## Calculated formation energy, minimum direct gap and volume per atom for crystals that contain calcium

For this table I ran SIESTA with PBE+D3(BJ) on 14 crystals that contain calcium and took their formation energy, minimum direct gap and volume per atom from the output.

| crystal | structure | formation energy (eV/atom) | minimum direct gap (eV) | volume per atom (Å³) |
|---|---|---|---|---|
| CaZnSi2O6 | C2/c | -2.754 | 4.432 | 11.13 |
| Ca2BeF6 | Immm | -3.476 | 6.197 | 11.99 |
| CaCdSi2O6 | C2/c | -2.664 | 3.767 | 12.22 |
| CaF2 | Pnma | -4.255 | 7.706 | 12.43 |
| Ca2MgF6 | Immm | -3.894 | 6.772 | 12.59 |
| CaGeN2 | I-42d | -0.899 | 2.636 | 13.24 |
| CaF2 | P4/mmm | -4.017 | 5.636 | 13.62 |
| CaF2 | Pmc2_1 | -4.070 | 6.621 | 14.12 |
| SrCaF4 | R-3m | -4.116 | 7.062 | 15.09 |
| CaPbF4 | R-3m | -3.265 | 4.944 | 15.82 |
| CaF2 | rutile | -4.191 | 6.802 | 15.90 |
| BaCaF4 | R-3m | -4.053 | 6.652 | 16.90 |
| CaZn6CdS8 | P-42m | -0.964 | 2.134 | 21.67 |
| CaLa4HgSe8 | I-4 | -1.852 | 0.731 | 26.02 |

CaF2 (Pnma) comes out on top in minimum direct gap at 7.706 eV, while CaLa4HgSe8 sits at the bottom with 0.731 eV. Where the minimum direct gap is larger, the formation energy is mostly lower. Compare Ca2MgF6 with CaF2 (Pmc2_1). The minimum direct gap of Ca2MgF6 is 6.772 eV, that of CaF2 (Pmc2_1) 6.621 eV, but the formation energy of Ca2MgF6, -3.894 eV/atom, is higher than that of CaF2 (Pmc2_1), -4.070 eV/atom. If I take only the 9 crystals that contain fluorine, the minimum direct gap averages 6.488 eV. The others average 2.740 eV.